Data on crystals of space group C2/c: density, volume per atom and formation energy

The table below lists the density, volume per atom and formation energy of 12 crystals of space group C2/c, calculated with PBEsol in the unnamed code. Mean atomic masses were obtained from the formulas, not from the calculations.

| crystal | density (g/cm³) | volume per atom (Å³) | mean atomic mass (u) | formation energy (eV/atom) |
|---|---|---|---|---|
| NaMgAlS3 | 2.30 | 20.477 | 28.41 | -1.077 |
| Cr2F5 | 3.74 | 12.613 | 28.43 | -2.396 |
| LiZn2O3 | 5.64 | 9.108 | 30.95 | -1.367 |
| NaNbO3 | 3.94 | 13.819 | 32.78 | -2.506 |
| Sr2ScNbO6 | 5.27 | 12.899 | 40.91 | -3.222 |
| Mn5C2 | 8.16 | 8.689 | 42.67 | -0.200 |
| LaNbO4 | 6.03 | 13.576 | 49.30 | -3.209 |
| Ag2AsO3F | 6.06 | 13.994 | 51.09 | -0.876 |
| ZrHfTiN3 | 9.12 | 10.918 | 59.93 | -1.876 |
| YBiO4 | 7.67 | 13.050 | 60.31 | -2.089 |
| SrCuPbO3 | 7.77 | 14.478 | 67.73 | -1.519 |
| HfZn3AlGa2 | 7.35 | 17.459 | 77.29 | -0.179 |

On the whole, the density follows the mean atomic mass, with a higher mean atomic mass usually accompanied by a higher density. Compared with Mn5C2, HfZn3AlGa2 has the higher mean atomic mass (77.29 u against 42.67 u), but its density, 7.35 g/cm³, is lower than the 8.16 g/cm³ of Mn5C2.

More room per atom explains the result: HfZn3AlGa2 has 17.459 Å³ per atom and Mn5C2 only 8.689 Å³, so HfZn3AlGa2 is the less dense crystal despite its heavier atoms. Among these crystals, the highest density belongs to ZrHfTiN3, at 9.12 g/cm³, and the lowest to NaMgAlS3, at 2.30 g/cm³.